**Calculated density, band gap, Young's modulus and elastic constant C33: crystals of three elements**

Here we have 13 crystals of three elements, and for each one the table lists the density, band gap, Young's modulus and elastic constant C33, all calculated with PBE+D3(BJ) in VASP.

```
crystal,density (g/cm³),band gap (eV),Young's modulus (GPa),C33 (GPa)
SnPbI6 (R3),5.521,0.639,14,20.16
WPBr (R3m),8.877,0.000,122,79.07
Ga3P3H2 (R3m),3.661,1.432,78,37.88
ZnHgS2 (P3m1),6.087,0.448,56,124.08
Al3As2P (I-4m2),3.310,1.430,108,115.54
Zn2IN (P3m1),5.754,0.220,40,65.07
BiBrO (P4/nmm),8.059,2.166,63,27.52
Ca2I3Br (P3m1),3.987,3.597,20,18.85
Re2Se3S (P3m1),9.650,0.000,80,68.65
ZnGeN2 (R3m),5.896,0.000,194,311.26
GaBP2 (R3m),3.792,0.371,196,284.15
Al2SbAs (P-4m2),4.026,0.707,86,92.96
HfSiO (P4/nmm),9.645,0.000,296,462.32
```

Nothing in the table has an elastic constant C33 above that of HfSiO, 462.32 GPa, or below that of Ca2I3Br, 18.85 GPa. There's a trend here: go to a higher Young's modulus and the elastic constant C33 tends to be higher too. One exception is WPBr against ZnHgS2: WPBr has the higher Young's modulus (122 GPa against 56 GPa), yet its elastic constant C33 is lower, 79.07 GPa against 124.08 GPa. Averaging the elastic constant C33 over the 3 crystals that contain iodine gives 34.69 GPa. Over the others it gives 160.34 GPa.